Below are the mean nearest-neighbour distance and longitudinal speed of sound of 14 crystals that contain nickel. Every value was computed with MACE-MPA-0 using MACE 0.3.16.

\begin{tabular}{lrr}
\hline
crystal & mean nearest-neighbour distance (Å) & longitudinal speed of sound (km/s) \\
\hline
NiPd (P4/nmm) & 2.5379 & 5.1 \\
ZrNiGe2 (P4/nmm) & 2.5837 & 5.3 \\
Fe2CoNiB4 (Pm) & 1.9503 & 7.6 \\
NiAg2Hg (C2/m) & 2.7174 & 3.1 \\
CoNiSiGe (P2\_1) & 2.3698 & 6.0 \\
Fe7CoNi5Pd (P4mm) & 2.5328 & 5.5 \\
CoNi6Cu (P4/mmm) & 2.4839 & 6.0 \\
FeCo2Ni (P3m1) & 2.4880 & 5.6 \\
NiO (R-3m) & 2.1246 & 7.4 \\
Ni3PtRu3Ge4 (P3m1) & 2.4350 & 5.0 \\
CoNiPd (P-6m2) & 2.4560 & 5.2 \\
Al2NiCu (P4/mmm) & 2.5114 & 6.1 \\
Al3CoNiCu (Pm) & 2.4826 & 6.5 \\
Mn2Ni3Au3 (P-4m2) & 2.6785 & 4.2 \\
\hline
\end{tabular}

There is a general tendency here: where the longitudinal speed of sound is higher, the mean nearest-neighbour distance is usually smaller. One exception is Al2NiCu against Ni3PtRu3Ge4: Al2NiCu has the higher longitudinal speed of sound (6.1 km/s against 5.0 km/s), yet its mean nearest-neighbour distance is larger, at 2.5114 Å compared with 2.4350 Å. Another counter-example: although FeCo2Ni has a higher longitudinal speed of sound than CoNiPd (5.6 km/s and 5.2 km/s respectively), its mean nearest-neighbour distance is larger, at 2.4880 Å compared with 2.4560 Å. The mean nearest-neighbour distance ranges from 1.9503 Å for Fe2CoNiB4 up to 2.7174 Å for NiAg2Hg. Calculations of this kind do not show whether all of these crystals can be made, and some of them exist only on paper.